**Formation energy and volume per atom across crystals of space group Cmcm that contain silicon, as calculated**

The formation energy and volume per atom shown for these 13 crystals of space group Cmcm that contain silicon are calculated values, obtained with PET-MAD-S 1.6 in UPET 0.3.1.

```
crystal    formation energy (eV/atom)  volume per atom (Å³)
BaSi6                         -0.0992                 19.98
TiSi2                         -0.5502                 14.12
Li2La2Si3                     -0.6880                 21.09
Au2SiP2                        0.1727                 19.70
BaSi                          -0.5516                 31.43
CaSi                          -0.6121                 23.78
WSiGe                         -0.0629                 14.20
YSi                           -0.9150                 21.74
YAlSi                         -0.6770                 19.62
ZrSi                          -0.9915                 17.69
HfSi2                         -0.5571                 16.11
SrSi6                         -0.0739                 19.15
ScSi                          -0.8738                 18.01
```

As far as this table goes, formation energy and volume per atom appear unrelated. A close match in formation energy does not guarantee one in volume per atom. TiSi2 (-0.5502 eV/atom) and BaSi (-0.5516 eV/atom) show this, with volumes per atom of 14.12 Å³ and 31.43 Å³. Of all the crystals listed, Au2SiP2 has the highest formation energy (0.1727 eV/atom) and ZrSi the lowest formation energy (-0.9915 eV/atom).